Calculated densities of crystals of space group Pm

The following data cover 9 crystals of space group Pm. Their densities were calculated with PBE+D3(BJ), using VASP. The mean atomic mass requires no calculation, being determined by the formula.

```
crystal       density (g/cm³)  mean atomic mass (u)
TaPt3Se6S2              8.907                   109
Ta2Pt2Se3S5             7.762                    96
VPtSe2S2                6.926                    78
Mo4Te3SeS4              6.554                    81
GaSb3Te5Se              6.513                   115
Sb8Te3Se9               6.208                   103
AlGaAg2Se2O2            6.169                    63
Ga4In4Se5S3             4.934                    77
GaAl3As4                4.098                    56
```

At 8.907 g/cm³, the density of TaPt3Se6S2 is the highest in the table. The density of GaAl3As4, at 4.098 g/cm³, is the lowest. Crystals with a higher density tend to have a higher mean atomic mass as well. Compare Ta2Pt2Se3S5 with GaSb3Te5Se: the density is 7.762 g/cm³ for Ta2Pt2Se3S5 and 6.513 g/cm³ for GaSb3Te5Se, so higher for Ta2Pt2Se3S5, whereas the mean atomic mass of Ta2Pt2Se3S5, 96 u, is lower than that of GaSb3Te5Se, 115 u. The atoms of GaSb3Te5Se are heavier than those of Ta2Pt2Se3S5, yet GaSb3Te5Se is less dense. The explanation is the volume per atom, 29.369 Å³ for GaSb3Te5Se against 20.488 Å³ for Ta2Pt2Se3S5, since density is the mean atomic mass divided by that volume. A nearly identical density need not mean a similar mean atomic mass, as Mo4Te3SeS4 (6.554 g/cm³, 81 u) and GaSb3Te5Se (6.513 g/cm³, 115 u) show.